Point defects in crystals that contain selenium: calculated maximum shift of a host atom, density of states near the Fermi level and defect formation energy

Calculations with r2SCAN+D3(BJ)-ATM in the unnamed code give the maximum shift of a host atom, density of states near the Fermi level and defect formation energy listed below for 6 point defects in crystals that contain selenium.

| crystal | crystal structure | defect | max. shift of a host atom (Å) | DOS within 0.4 eV of the Fermi level (states/eV per atom) | defect formation energy (eV) |
|---|---|---|---|---|---|
| ZrHfTe2Se2 | P2/m | Kr interstitial, cell of 25 atoms | 1.56 | 0.1 | 3.67 |
| NbMoSe2S2 | P3m1 | S vacancy (next to 3 Mo), cell of 23 atoms | 0.08 | 0.4 | 3.64 |
| In5CuSe8 | F-43m | Cu-on-Se antisite (next to 1 Cu and 3 In), cell of 28 atoms | 0.32 | 0.2 | 3.41 |
| PdPt5Se12 | C2/m | Pt interstitial, cell of 37 atoms | 1.43 | 0.3 | 1.65 |
| TaMoSe2S2 | P-6m2 | Cu interstitial, cell of 25 atoms | 0.15 | 0.2 | −0.28 |
| Zr3TiTe7Se | P3m1 | Se-on-Te antisite (site 7 of 7), cell of 36 atoms | 0.12 | 0.4 | −0.44 |

As a general tendency, the maximum shift of a host atom is smaller where the density of states near the Fermi level is higher. An exception is found in the Pt interstitial in PdPt5Se12 and the Cu interstitial in TaMoSe2S2: although the density of states near the Fermi level of the Pt interstitial in PdPt5Se12 is higher (0.3 states/eV per atom against 0.2 states/eV per atom), its maximum shift of a host atom is larger than that of the Cu interstitial in TaMoSe2S2 (1.43 Å against 0.15 Å).

All defects considered are neutral. Their energies are given for atoms exchanged with the pure elements.